The following table gives calculated values of band gap, energy above the bulk, layer spacing and mean nearest-neighbour distance for 13 sheets that contain zinc. The calculations were carried out in VASP at the rev-vdW-DF2 level.

```
crystal        form  band gap (eV)  energy above the bulk (J/m²)  layer spacing (Å)  mean nearest-neighbour distance (Å)
Zn2In2S5   2 layers          0.000                           0.8              15.40                                2.404
ZnSnTeSe   2 layers          0.000                           1.2              15.25                                2.701
ZnBi2Te4   2 layers          0.330                           0.4              13.52                                2.997
ZnIn2S4    2 layers          0.000                           0.6              12.52                                2.444
ZnSiTe3    3 layers          0.000                           0.4               9.32                                2.737
ZnSnTe2    2 layers          0.327                           0.3               8.39                                2.731
ZnSnSeS    3 layers          0.990                           0.3               7.91                                2.504
ZnSnS2     3 layers          1.072                           0.3               7.75                                2.441
ZnPS3      2 layers          2.033                           0.3               6.45                                2.147
ZnPtO2     2 layers          0.702                           0.5               6.22                                2.059
TiZnAs2S8  2 layers          0.309                           0.3               6.09                                2.227
ZnCl2      2 layers          4.251                           0.2               5.86                                2.473
ZnGeSb2    2 layers          0.000                           0.6               5.47                                2.780
```

As a rule, though not without exceptions, the crystals with a larger band gap are those with a lower energy above the bulk. One pair that departs from this trend is ZnPtO2 and TiZnAs2S8. Although the band gap of ZnPtO2 is larger (0.702 eV compared with 0.309 eV), its energy above the bulk of 0.5 J/m² is higher than the 0.3 J/m² found for TiZnAs2S8.